Each row of the table below is one of 14 crystals that contain nitrogen. The columns give the maximum zone-centre phonon frequency without LO shift, minimum optical phonon frequency, elastic constant C44 and transverse speed of sound, which we calculated with PBEsol in VASP 6.6.1.

```
crystal            max. phonon at Γ, no LO shift (cm⁻¹)  min. optical phonon at Γ (cm⁻¹)  C44 (GPa)  transverse speed of sound (km/s)
VN (WC type)                                        609                              577      296.7                               6.6
Ti2CN (P4/mmm)                                      609                              297      199.4                               6.3
ScAl2InN4 (R-3m)                                    719                              116      133.3                               5.2
Zr2NbCN2 (P3m1)                                     614                              143      207.6                               4.8
Sc2GaInN4 (R-3m)                                    628                               91       82.4                               4.0
Nb6CN2 (P-31m)                                      663                              158      141.7                               3.9
AlInB2N4 (P3m1)                                    1212                               99       83.6                               3.9
Nb4AlSiN2 (P-6m2)                                   601                               86      151.9                               3.7
Ti2N2O (I4/mmm)                                     773                              202       28.0                               3.6
Ga3P2N (I-4m2)                                      475                               90       75.2                               3.6
Ga2InN3 (I-4m2)                                     643                              122      115.5                               3.6
YScGa2N4 (R-3m)                                     627                               85       70.3                               3.4
CuAsN2 (I-42d)                                      704                               94       86.1                               3.3
CsNO3 (R3m)                                        1373                               87        5.1                               1.2
```

As a rule, a higher transverse speed of sound went along with a higher elastic constant C44 in this table. The rule was a tendency, and it had exceptions. The trend breaks for Sc2GaInN4 and Nb4AlSiN2. Although the transverse speed of sound of Sc2GaInN4 is higher (4.0 km/s, compared with 3.7 km/s for Nb4AlSiN2), the elastic constant C44 of Sc2GaInN4 is lower (82.4 GPa, compared with 151.9 GPa).